## Calculated density and mean nearest-neighbour distance of crystals that contain molybdenum

This page gathers density and mean nearest-neighbour distance for 10 crystals that contain molybdenum. None of these numbers are measured. They come from PBEsol calculations run in the unnamed plane-wave code. The mean atomic mass column is not computed by the method. It is fixed by the formula of each crystal.

```
crystal    structure  density (g/cm³)  mean atomic mass (u)  mean nearest-neighbour distance (Å)
Ta5W4Mo       P4/mmm             17.5                173.61                                2.773
Pt2Mo         I4/mmm             17.7                162.04                                2.724
AgMo            Cmmm             10.7                101.91                                2.632
CoCuAgMo       F-43m             10.2                 81.57                                2.581
RuMoSi2         Pmm2              7.6                 63.30                                2.459
Zr8Mo4CN3      P-3m1              7.7                 72.98                                2.426
MoC        NiAs type              8.7                 53.98                                2.190
MoN        NiAs type              9.3                 54.98                                2.158
ZnMoN2         P-3m1              7.9                 47.34                                2.086
WMoO6           P4mm              5.6                 46.97                                1.811
```

- The largest mean nearest-neighbour distance in the table belongs to Ta5W4Mo (2.773 Å). The smallest mean nearest-neighbour distance belongs to WMoO6 (1.811 Å).
- Crystals with a larger mean nearest-neighbour distance tend to have a higher mean atomic mass as well, though not in every case.
- An example that breaks the pattern: RuMoSi2 (mean nearest-neighbour distance 2.459 Å, mean atomic mass 63.30 u) and Zr8Mo4CN3 (mean nearest-neighbour distance 2.426 Å, mean atomic mass 72.98 u). Although the mean nearest-neighbour distance of RuMoSi2 is larger, its mean atomic mass is lower.